### Results for crystals of three elements: band gap and effective electron mass

This step of the workflow collects the band gap and effective electron mass of 11 crystals of three elements, each calculated with TASK using VASP 6.6.1. Before these calculations, the structures had been relaxed with a different method, HSE06.

```
crystal                   band gap (eV)  electron mass (mₑ)
AlAuSe2 (I-42d)                    1.31                 0.1
Na3AsSe4 (I-43m)                   1.57                 0.6
Na3VTe4 (P-43m)                    1.61                 3.5
ScAuO2 (R-3m)                      2.78                 0.7
Hf3Si3N8 (C2)                      2.83                 0.7
Sr3Al2O6 (I4/mmm)                  3.80                 1.2
YAlO3 (cubic perovskite)           4.23                 0.5
KGaO2 (R-3m)                       5.40                 0.4
LaGaO3 (R-3c)                      5.45                 0.6
LiScO2 (R-3m)                      5.61                 1.4
YAsO3 (R3m)                        5.91                 1.1
```

For these crystals, the band gap does not follow the effective electron mass in any clear way. Among the crystals, 7 contain oxygen. Their mean band gap is 4.74 eV, compared with 1.83 eV for the remaining ones.